**Table of maximum atomic spin moment and maximum gap near the Fermi level for point defects in crystals that contain chlorine**

This log entry collects the maximum atomic spin moment and maximum gap near the Fermi level of 12 point defects in crystals that contain chlorine, calculated at the LDA level in CP2K. Before these calculations, all crystal structures had been relaxed with PBEsol.

| crystal | crystal structure | defect | max. spin moment of an atom (μB) | max. gap near the Fermi level (eV) |
|---|---|---|---|---|
| YClO | P4/nmm | Se-doped, −1.5% biaxial strain in the (001) plane, cell of 24 atoms | 0.7 | 3.9 |
| CaCl2 | Pnnm | Y-doped, cell of 24 atoms | 0.7 | 4.8 |
| Rb3Cr2Cl9 | P6_3/mmc | Cr interstitial, cell of 29 atoms | 4.1 | 0.2 |
| K2NaCl3 | P-3m1 | Se-doped, cell of 24 atoms | 0.9 | 3.3 |
| CrClO | – | Cl vacancy, sheet, cell of 23 atoms | 3.5 | 0.5 |
| AlCuCl4 | P-42c | Sn-doped, cell of 24 atoms | 0.2 | 2.4 |
| NaScNCl | R3m | Sc-on-Na antisite, cell of 52 atoms | 0.6 | 3.0 |
| CrH12IN4Cl2 | C2/m | I-on-Cl antisite, cell of 40 atoms | 3.1 | 1.9 |
| Cs2MnCl4 | I4/mmm | O interstitial, cell of 29 atoms | 4.7 | 1.6 |
| Cs3Rb3IBr2Cl3 | Cmm2 | Te-doped, cell of 36 atoms | 0.8 | 2.7 |
| Rb2CdCl4 | I4/mmm | Cd vacancy, cell of 34 atoms | 0.0 | 3.3 |
| CsHClF | Ima2 | Se-doped, cell of 32 atoms | 0.9 | 2.8 |

Looking down the maximum gap near the Fermi level column, the values run from 0.2 eV for the Cr interstitial in Rb3Cr2Cl9 to 4.8 eV for Y-doped CaCl2. As a rule, though with exceptions, the maximum gap near the Fermi level is smaller in crystals whose maximum atomic spin moment is larger. Compared with Sn-doped AlCuCl4, Se-doped K2NaCl3 has a larger maximum atomic spin moment, 0.9 μB against 0.2 μB, and nevertheless a larger maximum gap near the Fermi level, 3.3 eV against 2.4 eV. One more exception: Y-doped CaCl2 has a larger maximum atomic spin moment than the Cd vacancy in Rb2CdCl4 (0.7 μB against 0.0 μB), and yet its maximum gap near the Fermi level of 4.8 eV is larger than the Cd vacancy in Rb2CdCl4's 3.3 eV. Those that contain chromium, 3 in number, average a maximum gap near the Fermi level of 0.9 eV. For the other crystals the mean is 3.1 eV.